# Calculated work function and density of states near the Fermi level for films with (100) faces

This entry gives work function and density of states near the Fermi level for 17 films with (100) faces. The values come from PBE calculations in VASP 6.6.1. The calculations use structures relaxed beforehand with PBEsol.

| crystal | crystal structure | film | work function (eV) | DOS within 0.2 eV of the Fermi level (states/eV per atom) |
|---|---|---|---|---|
| Rh5Ru(100) | C2/m | 5.7 Å | 4.82 | 1.35 |
| PdSi(100) | Pnma | 11.1 Å | 4.81 | 0.37 |
| MnFeGe2(100) | P2_1 | 4.6 Å | 4.57 | 0.72 |
| Ni2SiGe(100) | P2_1 | 4.6 Å | 4.56 | 0.41 |
| GaPd2Sb(100) | Pmn2_1 | 5.6 Å | 4.54 | 0.56 |
| HfNiGe2(100) | Pmn2_1 | 3.9 Å | 4.47 | 0.51 |
| TiSiGe(100) | C2/c | 4.2 Å | 4.31 | 0.67 |
| Hf2Si3Ge(100) | C2 | 4.4 Å | 4.11 | 0.57 |
| Zr5Ga9Cd6(100) | – | 10 Å, Cd at the surface | 4.09 | 0.65 |
| LaAl3Au(100) | I4mm | 8.7 Å | 4.01 | 0.65 |
| WMo3N2(100) | Imm2 | 8.4 Å | 4.00 | 0.63 |
| TaNbN2(100) | Imm2 | 4.4 Å | 3.98 | 0.83 |
| GaSn2Pb2(100) | P2/c | 18.3 Å | 3.90 | 0.41 |
| BaAl4(100) | I4/mmm | 11.3 Å | 3.46 | 0.43 |
| Zr2N(100) | rutile | 13.4 Å | 3.29 | 0.80 |
| LiMnAs(100) | P4/nmm | 7.6 Å | 3.27 | 0.50 |
| Ba5Mg3Ag2Ge5(100) | – | 12 Å, Ag at the surface | 2.84 | 0.60 |

The largest work function is that of Rh5Ru(100), at 4.82 eV. The smallest work function is that of Ba5Mg3Ag2Ge5(100), at 2.84 eV. The density of states near the Fermi level does not follow the work function in any clear way in these data. Rh5Ru(100) and PdSi(100) have nearly the same work function, 4.82 eV and 4.81 eV. Their density of states near the Fermi level differs clearly: 1.35 states/eV per atom for Rh5Ru(100), 0.37 states/eV per atom for PdSi(100).